### Crystals of four elements: volume per atom, density and density of states near the Fermi level

Here 8 crystals of four elements are set side by side by their volume per atom, density and density of states near the Fermi level. Every value was computed with PBE using VASP 6.6.1.

| crystal | structure | volume per atom (Å³) | density (g/cm³) | DOS within 0.2 eV of the Fermi level (states/eV per atom) |
|---|---|---|---|---|
| AlCuPtAs | Pmn2_1 | 15.941 | 9.39 | 0.331 |
| ZrHf2Ti2N5 | Imm2 | 11.037 | 9.24 | 0.396 |
| In2Ag4SnSb | Pmm2 | 22.705 | 8.24 | 0.386 |
| Li2Zn2AgAu | P-6m2 | 16.167 | 7.69 | 0.326 |
| CdSnTeSe | C2 | 28.711 | 6.33 | 0.212 |
| ZrNbGe2O6 | Amm2 | 14.127 | 5.00 | 0.345 |
| NaScFe2O4 | P4/mmm | 11.334 | 4.46 | 0.509 |
| Li4SiSnAs4 | Amm2 | 21.284 | 3.70 | 0.273 |

Of all the crystals listed, CdSnTeSe has the largest volume per atom, namely 28.711 Å³, and ZrHf2Ti2N5 the smallest, namely 11.037 Å³. As a rule, crystals with a higher density of states near the Fermi level here have a smaller volume per atom, though the pattern is not without exceptions. The trend does not always hold. In2Ag4SnSb has a higher density of states near the Fermi level than AlCuPtAs (0.386 states/eV per atom against 0.331 states/eV per atom), yet its volume per atom is larger: 22.705 Å³ compared with 15.941 Å³.